Band gaps of crystals of space group Amm2 that contain nitrogen

For 9 crystals of space group Amm2 that contain nitrogen, the table gives the band gaps as calculated with LDA using CP2K 2026.2. The crystal structures were relaxed with rev-vdW-DF2 beforehand. The mean atomic mass is derived from the formula alone.

| crystal | mean atomic mass (u) | band gap (eV) |
|---|---|---|
| AlB2N3 | 15.10 | 3.13 |
| InB2N3 | 29.74 | 0.32 |
| B2SbN3 | 30.90 | 0.00 |
| ScBN2 | 20.95 | 0.00 |
| AlBN2 | 16.45 | 2.44 |
| InB7N8 | 18.91 | 0.92 |
| B7SbN8 | 19.34 | 0.00 |
| ScB7N8 | 14.54 | 1.62 |
| InBN2 | 38.41 | 0.54 |

As a rule, the band gap is smaller where the mean atomic mass is higher, with some exceptions. InBN2 has a higher mean atomic mass than ScBN2 (38.41 u against 20.95 u). Its band gap, at 0.54 eV, is nevertheless larger than the 0.00 eV of ScBN2. The tendency also fails for InB2N3 compared with B7SbN8. Although InB2N3 has a higher mean atomic mass, 29.74 u against 19.34 u, its band gap is larger: 0.32 eV against 0.00 eV.